Computed lattice parameters a of selected crystals with the zinc-blende structure

The table lists the lattice parameters a of 10 crystals with the zinc-blende structure, calculated with LDA in VASP. The mean atomic mass given in the table is obtained from the formula, not from the calculations.

| crystal | a (Å) | mean atomic mass (u) |
|---|---|---|
| GaF | 5.438 | 44 |
| LiF | 4.191 | 13 |
| RbBr | 7.462 | 83 |
| CaSe | 6.429 | 60 |
| AlN | 4.346 | 20 |
| KI | 7.653 | 83 |
| GaN | 4.463 | 42 |
| LaBi | 7.229 | 174 |
| SrMg | 7.612 | 56 |
| GaP | 5.394 | 50 |

The lattice parameter a ranges from 4.191 Å for LiF to 7.653 Å for KI. For most crystals in the table, a higher mean atomic mass corresponds to a larger lattice parameter a.

This does not hold for LaBi and SrMg: LaBi has the higher mean atomic mass of the two, 174 u compared with 56 u, while its lattice parameter a of 7.229 Å is smaller than the 7.612 Å of SrMg. The mean lattice parameter a is 5.098 Å for the 3 crystals that contain gallium and 6.417 Å for all other crystals in the table.